### Table of density, volume per atom and formation energy for crystals that contain nitrogen

We calculated the density, volume per atom and formation energy of 9 crystals that contain nitrogen with SevenNet-0 as implemented in SevenNet, and the values are collected in the table.

| crystal | density (g/cm³) | volume per atom (Å³) | formation energy (eV/atom) |
|---|---|---|---|
| GaSbN2 (R-3m) | 7.310 | 12.47 | 0.585 |
| ScInN2 (R-3m) | 6.364 | 12.25 | -0.836 |
| MgSiN2 (R-3m) | 3.869 | 8.63 | -0.945 |
| Ta2NbN3 (P-62m) | 11.883 | 11.57 | -0.968 |
| TiSiGe2N4O2 (P1) | 3.590 | 14.30 | -1.168 |
| Hf8C3N3 (C2/m) | 12.857 | 13.89 | -1.206 |
| Ti5SnN6 (C2/m) | 5.984 | 10.22 | -1.308 |
| Ba2SiN2Cl2 (C2/m) | 3.576 | 26.64 | -1.400 |
| HfN (zinc blende) | 10.809 | 14.79 | -1.524 |

Within this table, the density could not be predicted from the volume per atom. Densities were calculated by dividing the mean atomic mass (in u) by the volume per atom (in Å³) and multiplying by 1.6605, which gives g/cm³. Averaged over the 3 crystals that contain silicon, the density was 3.678 g/cm³, whereas the average over the rest was 9.201 g/cm³. The density was highest for Hf8C3N3 (12.857 g/cm³) and lowest for Ba2SiN2Cl2 (3.576 g/cm³).